### Crystals of space group C2/m: calculated volume per atom, bulk modulus and Young's modulus

The table lists the volume per atom, bulk modulus and Young's modulus of 12 crystals of space group C2/m, which we calculate with MACE-MPA-0 in MACE 0.3.16.

| crystal | volume per atom (Å³) | bulk modulus (GPa) | Young's modulus (GPa) |
|---|---|---|---|
| Na2Al3AgO6 | 10.31 | 139.7 | 173 |
| Zr2NbMoC4 | 11.89 | 313.3 | 448 |
| TiNb3O8 | 11.90 | 212.6 | 193 |
| Co2Rh | 12.33 | 211.8 | 280 |
| MnFe2CoNi2Pt2 | 12.96 | 192.7 | 244 |
| Cu2SeO5 | 13.38 | 60.9 | 43 |
| MnGa2FeF10 | 13.61 | 85.0 | 101 |
| Ca10ZnCdO12 | 13.73 | 106.6 | 152 |
| V2CoNiSi8 | 14.03 | 111.6 | 152 |
| Ti2W3 | 16.05 | 209.9 | 194 |
| Li2CeYSe4 | 24.37 | 28.9 | 40 |
| SnPb3Te2Se2 | 32.16 | 39.5 | 52 |

The Young's modulus is highest for Zr2NbMoC4, at 448 GPa, and lowest for Li2CeYSe4, at 40 GPa. In most cases, a higher bulk modulus goes with a higher Young's modulus. The tendency does not hold for TiNb3O8 and MnFe2CoNi2Pt2. Although TiNb3O8 has the higher bulk modulus of the two, 212.6 GPa against 192.7 GPa, its Young's modulus of 193 GPa is lower than the 244 GPa of MnFe2CoNi2Pt2. The mean Young's modulus comes to 45 GPa for the 3 crystals that contain selenium and to 215 GPa for the others.